**Crystals of space group P-3m1 that contain oxygen: minimum direct gaps**

For 11 crystals of space group P-3m1 that contain oxygen, the minimum direct gaps were calculated with optB88-vdW, using VASP, and are collected in the table that follows. All structures entered the calculations in the form obtained from an earlier relaxation with PBEsol. Unlike the other columns, the mean atomic mass is not calculated but obtained from the formula of each crystal.

```
crystal,minimum direct gap (eV),mean atomic mass (u)
Ce2TiO6,1.1,47.12
Ce2ZrO6,1.8,51.94
RbNaSeO4,3.6,35.92
Hf2TiO6,2.0,55.65
Hf2SnO6,3.2,63.52
HfSiO4,3.7,45.10
Ce2HfO6,1.7,61.64
Hf2GeO6,2.3,58.40
ZrHf2O6,3.8,60.47
ScInAg2O4,1.7,54.94
ZrSiO4,3.7,30.55
```

Among these crystals, ZrHf2O6 has the largest minimum direct gap and Ce2TiO6 the smallest. No clear tendency links the mean atomic mass with the minimum direct gap in this set of crystals.